### Calculated minimum direct gap and formation energy for crystals that contain titanium

The table lists the minimum direct gap and formation energy of 18 crystals that contain titanium, calculated with LDA in GPAW. Whether every crystal considered here can be synthesised was not addressed by these calculations, and some of them are known only in theory.

```
crystal,minimum direct gap (eV),formation energy (eV/atom)
HfTiO4 (Pc),3.0,-3.6368
Sr2HfTiO6 (Amm2),2.9,-3.5907
Ba2HfTiO6 (P4/mmm),2.4,-3.5868
HfTiO4 (P2_1/c),2.2,-3.5859
Sr3ZrTi2O9 (P-3m1),2.5,-3.5680
BaTiO3 (P4mm),2.1,-3.4805
TiO2 (P3_121),3.6,-3.1826
CaTi2PbO6 (I-42m),1.8,-3.0501
MgTiO3 (P4mm),3.1,-3.0415
Ba2TiPbO6 (Fm-3m),1.9,-2.7595
TiWO5 (I4mm),0.6,-2.6885
ZrTi2Pb3O9 (P4mm),1.8,-2.6733
PbTiO3 (Amm2),2.1,-2.6181
TiZnWO6 (Cm),2.6,-2.5730
ZrTiGe2O6 (Fm-3m),1.7,-2.3326
TiNiSn (half-Heusler),1.2,-0.6360
TiSi7C8 (P3m1),1.4,-0.2016
TiC (zinc blende),0.3,-0.1196
```

Of the crystals listed, TiC had the highest formation energy (-0.1196 eV/atom) and HfTiO4 (Pc) the lowest (-3.6368 eV/atom). Crystals with a larger minimum direct gap mostly showed a lower formation energy.

The comparison of TiZnWO6 with CaTi2PbO6 ran counter to this: a minimum direct gap of 2.6 eV against 1.8 eV came with a formation energy of -2.5730 eV/atom against -3.0501 eV/atom, so the formation energy of TiZnWO6 was higher. The mean formation energy was -3.0912 eV/atom among the 15 crystals that contain oxygen and -0.3191 eV/atom among the others.